**Work function, mean nearest-neighbour distance and surface energy of films that contain tungsten**

Below are work function, mean nearest-neighbour distance and surface energy of 9 films that contain tungsten. All values were calculated in VASP with PBE.

```
crystal       crystal structure    film  work function (eV)  mean nearest-neighbour distance (Å)  surface energy (J/m²)
VWO4(100)                  Cmmm  13.3 Å                4.66                                 1.91                    0.8
WN(11-20)               WC type   4.3 Å                4.40                                 2.11                    1.9
TaWCO(11-20)               P3m1   4.5 Å                4.38                                 1.97                    0.7
TaWMo(010)                 Fmm2   6.9 Å                4.73                                 2.74                    2.9
Nb3W(110)                 Fm-3m   4.6 Å                4.42                                 2.66                    2.4
VWN2(10-10)               P-3m1   4.9 Å                4.63                                 2.04                    2.0
NbWSi4(100)                C2/m   4.0 Å                4.39                                 2.53                    2.1
TaWO4(010)                 Cmmm   3.5 Å                5.09                                 1.98                    1.3
NbWO4(010)                 Cmmm  10.7 Å                4.65                                 1.98                    1.2
```

On the whole, the mean nearest-neighbour distance is larger where the surface energy is higher. The trend does not hold for VWO4(100) and TaWCO(11-20). VWO4(100) has the higher surface energy, 0.8 J/m² against 0.7 J/m², but its mean nearest-neighbour distance is smaller, 1.91 Å against 1.97 Å. The mean nearest-neighbour distance ranges from 1.91 Å for VWO4(100) to 2.74 Å for TaWMo(010).